**Computed volume per atom and minimum direct gap for a set of crystals of space group R3m that contain oxygen**

For 7 crystals of space group R3m that contain oxygen, the volume per atom and minimum direct gap were calculated with vdW-DF-cx using SIESTA, and the results are collected in the following table.

| crystal | volume per atom (Å³) | minimum direct gap (eV) |
|---|---|---|
| KBrO3 | 16.4 | 2.998 |
| KNO3 | 15.1 | 2.784 |
| ZrTiPb2O6 | 13.4 | 2.640 |
| Ca2Zn5O7 | 13.3 | 1.194 |
| MgZnO2 | 12.2 | 1.758 |
| Mg2Zn5O7 | 12.0 | 1.230 |
| InGaZnO4 | 12.0 | 1.180 |

On the whole, the volume per atom follows the minimum direct gap, with crystals of larger minimum direct gap mostly showing a larger volume per atom. A counterexample is provided by MgZnO2, whose minimum direct gap of 1.758 eV is larger than the 1.194 eV of Ca2Zn5O7, while its volume per atom of 12.2 Å³ is smaller than that of Ca2Zn5O7, which is 13.3 Å³. The 4 crystals that contain zinc have a mean volume per atom of 12.4 Å³, while the mean for the remaining crystals is 15.0 Å³.